The table lists band gap and effective hole mass for 8 crystals of space group P-4m2 that contain oxygen, calculated with PBEsol in SIESTA. The crystal structures had been relaxed with PBE before these calculations. Mean atomic masses are listed for reference. They follow from the formula alone.

| crystal | band gap (eV) | mean atomic mass (u) | hole mass (mₑ) |
|---|---|---|---|
| Zr3GeO8 | 0.9 | 40 | 1.31 |
| YTaO4 | 2.3 | 56 | 1.36 |
| YNbO4 | 1.6 | 41 | 1.41 |
| LuTaO4 | 2.0 | 70 | 1.48 |
| ZrSi3O8 | 3.3 | 25 | 1.79 |
| ZrTi3O8 | 2.0 | 30 | 2.09 |
| ZrGe3O8 | 1.9 | 36 | 2.95 |
| LaTaO4 | 2.0 | 64 | 6.51 |

The largest band gap in the table belongs to ZrSi3O8, at 3.3 eV. At the other end is Zr3GeO8, with 0.9 eV. The band gaps do not follow the effective hole masses in any recognisable pattern.